### Calculated formation energy and mean nearest-neighbour distance of crystals of two elements

For 10 crystals of two elements, formation energy and mean nearest-neighbour distance were calculated with PBE, using VASP. The results are tabulated below. The mean atomic mass is listed for reference. It was not computed. It is fixed by the formula.

```
crystal           formation energy (eV/atom)  mean atomic mass (u)  mean nearest-neighbour distance (Å)
Pt2Ru3 (P-3m1)                         0.672                   139                                2.544
TaAl5 (P-3m1)                         -0.018                    53                                2.836
W3S8 (Cmmm)                           -0.142                    73                                2.349
Fe3Pt2 (Immm)                         -0.156                   112                                2.655
TiTa (R-3m)                            0.140                   114                                2.943
NaAu2 (P6_3/mmc)                      -0.357                   139                                2.946
CuRu (R-3m)                            0.295                    82                                2.637
Na7W (Pm-3)                            0.835                    43                                3.042
SnSe2 (I-42d)                         -0.309                    92                                2.577
FeNi3 (P-6m2)                         -0.006                    58                                2.498
```

In this table, knowing the mean nearest-neighbour distance of a crystal tells you little about its formation energy. The two are not clearly linked. Take TiTa and NaAu2. By mean nearest-neighbour distance they are almost twins, at 2.943 Å and 2.946 Å. By formation energy they differ clearly, at 0.140 eV/atom and -0.357 eV/atom.